Calculations with WC in GPAW gave the minimum direct gaps of 17 crystals of space group Fm-3m, which are collected in this table. Before these calculations, all structures had been relaxed with r2SCAN. The mean atomic mass was obtained from the formula of each crystal, not from the calculations.

```
crystal     mean atomic mass (u)  minimum direct gap (eV)
Cs2PtI6                   135.81                      0.5
Tl2SnBr6                  111.88                      1.1
Tl3BiCl6                  103.48                      1.7
Sr6BiSbN2                  88.45                      0.3
Cs2AgBiCl6                 79.54                      2.7
Ba2TaInO6                  66.64                      4.3
Cs2SnCl6                   66.36                      2.7
Ba2YTaO6                   64.05                      3.4
Na3YBr6                    63.73                      3.2
Ba2HfTiO6                  59.70                      2.4
Ba2ZrSnO6                  58.06                      4.1
K3BiCl6                    53.90                      3.9
Rb2TiCl6                   47.94                      2.1
NbVAg2O6                   45.56                      0.3
Na2NbVO6                   28.58                      0.6
Na3GaF6                    25.27                      5.6
Mg2FeH6                    12.28                      1.9
```

No clear relation between the mean atomic mass and the minimum direct gap was seen in this table. Splitting the table into the 4 crystals that contain barium and the rest gave mean minimum direct gaps of 3.5 eV and 2.0 eV.